# The density of states near the Fermi level and defect formation energy of point defects in crystals that contain copper

The table below lists the density of states near the Fermi level and defect formation energy of 12 point defects in crystals that contain copper, all calculated with PBE in VASP.

<table>
<tr><th>crystal</th><th>crystal structure</th><th>defect</th><th>DOS within 0.4 eV of the Fermi level (states/eV per atom)</th><th>defect formation energy (eV)</th></tr>
<tr><td>Ni2Cu</td><td>CdI2 type</td><td>Ni-on-Cu antisite, cell of 27 atoms</td><td>1.26</td><td>0.09</td></tr>
<tr><td>ScCu</td><td>CsCl type</td><td>Sc vacancy, cell of 31 atoms</td><td>0.83</td><td>1.77</td></tr>
<tr><td>TiCu</td><td>P4/nmm</td><td>Ti-on-Cu antisite, cell of 32 atoms</td><td>0.80</td><td>1.03</td></tr>
<tr><td>Al4NiCu2</td><td>R3m</td><td>Ni-on-Al antisite (site 3 of 4), cell of 28 atoms</td><td>0.46</td><td>-0.83</td></tr>
<tr><td>TaAl6Cu2Mo2</td><td>Cm</td><td>Ta-on-Mo antisite (next to 8 Al, 3 Cu and 1 Mo), cell of 33 atoms</td><td>0.46</td><td>0.07</td></tr>
<tr><td>SrCaCu10</td><td>P6/mmm</td><td>H interstitial, cell of 37 atoms</td><td>0.38</td><td>0.20</td></tr>
<tr><td>Al4CuRu</td><td>P4/mmm</td><td>Cu-on-Al antisite, cell of 24 atoms</td><td>0.38</td><td>0.47</td></tr>
<tr><td>Al2CuRh</td><td>P4/mmm</td><td>Rh-on-Cu antisite, cell of 32 atoms</td><td>0.34</td><td>-1.72</td></tr>
<tr><td>InCu2Ag3</td><td>P-6m2</td><td>Cu-on-In antisite, cell of 24 atoms</td><td>0.30</td><td>-0.57</td></tr>
<tr><td>CuAu6</td><td>R-3m</td><td>Au-on-Cu antisite, cell of 28 atoms</td><td>0.29</td><td>0.05</td></tr>
<tr><td>Cu3P</td><td>P-3c1</td><td>Cu vacancy (next to 3 P), cell of 23 atoms</td><td>0.19</td><td>0.01</td></tr>
<tr><td>CaCuO2</td><td>P4/mmm</td><td>Ca-on-Cu antisite, cell of 32 atoms</td><td>0.16</td><td>-2.72</td></tr>
</table>

In most cases, a crystal with a higher density of states near the Fermi level also has a higher defect formation energy. An exception to the tendency is found in the Ni-on-Al antisite in Al4NiCu2 and the Au-on-Cu antisite in CuAu6, where the density of states near the Fermi level is higher for the Ni-on-Al antisite in Al4NiCu2 (0.46 states/eV per atom versus 0.29 states/eV per atom) while the defect formation energy of the Ni-on-Al antisite in Al4NiCu2 is lower (-0.83 eV versus 0.05 eV). Another counterexample is provided by the Rh-on-Cu antisite in Al2CuRh and the Cu vacancy in Cu3P. With 0.34 states/eV per atom, the Rh-on-Cu antisite in Al2CuRh has a higher density of states near the Fermi level than the Cu vacancy in Cu3P, which has 0.19 states/eV per atom, but the defect formation energy of the Rh-on-Cu antisite in Al2CuRh, -1.72 eV, is lower than that of the Cu vacancy in Cu3P, 0.01 eV. Among these crystals, the highest density of states near the Fermi level belongs to the Ni-on-Cu antisite in Ni2Cu (1.26 states/eV per atom) and the lowest density of states near the Fermi level to the Ca-on-Cu antisite in CaCuO2 (0.16 states/eV per atom). Only neutral defects are treated. For their energies, atoms are exchanged with the pure elements.